Computed Debye temperature and shear modulus for crystals that contain rubidium

Using GPAW 26.7.0 with PBE, I obtained the Debye temperature and shear modulus of 14 crystals that contain rubidium, listed in the table below.

| crystal | structure | elastic Debye temperature (K) | shear modulus (GPa) |
|---|---|---|---|
| RbAsF6 | R-3 | 166.51 | 5.63 |
| CsRbCl2O6 | R3m | 148.39 | 4.63 |
| RbVF3 | cubic perovskite | 383.76 | 34.76 |
| RbKMn2F6 | Fm-3m | 349.85 | 25.39 |
| Rb2SnBr6 | Fm-3m | 109.02 | 4.59 |
| CsRbH2 | R-3m | 166.98 | 7.56 |
| Rb2Na2PBr | P4mm | 167.29 | 7.11 |
| RbPbBr3 | cubic perovskite | 128.17 | 7.47 |
| CsRb | CsCl type | 48.72 | 0.82 |
| RbKH2 | R-3m | 239.86 | 9.56 |
| RbCdF3 | cubic perovskite | 276.56 | 22.12 |
| Rb3I2Br | P-3m1 | 114.01 | 5.27 |
| CsRbGeF6 | F-43m | 171.17 | 7.23 |
| RbCl | CsCl type | 174.12 | 8.72 |

In general, the Debye temperature is higher where the shear modulus is higher, though not in every case. The tendency does not hold for CsRbH2 and CsRbGeF6. The shear modulus of CsRbH2 is higher (7.56 GPa, against 7.23 GPa for CsRbGeF6). Its Debye temperature is lower (166.98 K, against 171.17 K).